Crystals that contain silicon: volume per atom and density

The following table holds calculated values. It gives the volume per atom and density for 15 crystals that contain silicon. The calculations used PBE in VASP 6.6.1. The formula of each crystal gives its mean atomic mass. No calculation is involved in that value.

\begin{tabular}{lrrrr}
\hline
crystal & structure & volume per atom (Å³) & mean atomic mass (u) & density (g/cm³) \\
\hline
SiCN & Cmcm & 8.64 & 18.0 & 3.5 \\
HfSi2B4 & Pmmm & 11.00 & 39.7 & 6.0 \\
BeSi & P4/mmm & 11.15 & 18.5 & 2.8 \\
Si4C3 & P3m1 & 11.40 & 21.2 & 3.1 \\
Si2C & Fmmm & 13.16 & 22.7 & 2.9 \\
TiMoSi4 & Amm2 & 14.25 & 42.7 & 5.0 \\
BSi2N & P-3m1 & 14.32 & 20.2 & 2.3 \\
Si3C & P-4m2 & 14.89 & 24.1 & 2.7 \\
HfSi2B2 & P-6m2 & 15.03 & 51.3 & 5.7 \\
CaAl2Si6O16 & P1 & 15.08 & 20.7 & 2.3 \\
RuSiGe3 & P4/mmm & 18.16 & 69.4 & 6.3 \\
Si3Br & R-3m & 24.62 & 41.0 & 2.8 \\
Si2Bi2Se & P4/mmm & 24.80 & 110.6 & 7.4 \\
SiSn5 & P-6m2 & 25.75 & 103.6 & 6.7 \\
Cs2Si3 & P-3m1 & 35.67 & 70.0 & 3.3 \\
\hline
\end{tabular}

Among these crystals, the volume per atom is largest for Cs2Si3 (35.67 Å³). It is smallest for SiCN (8.64 Å³). The table shows a tendency. The volume per atom mostly grows with the mean atomic mass. Compare HfSi2B4 with BSi2N. The mean atomic mass is higher for HfSi2B4 (39.7 u against 20.2 u). The volume per atom is smaller for HfSi2B4 (11.00 Å³ against 14.32 Å³). This runs against the tendency.

One should expect PBE to give slightly large volumes. The densities then come out slightly low.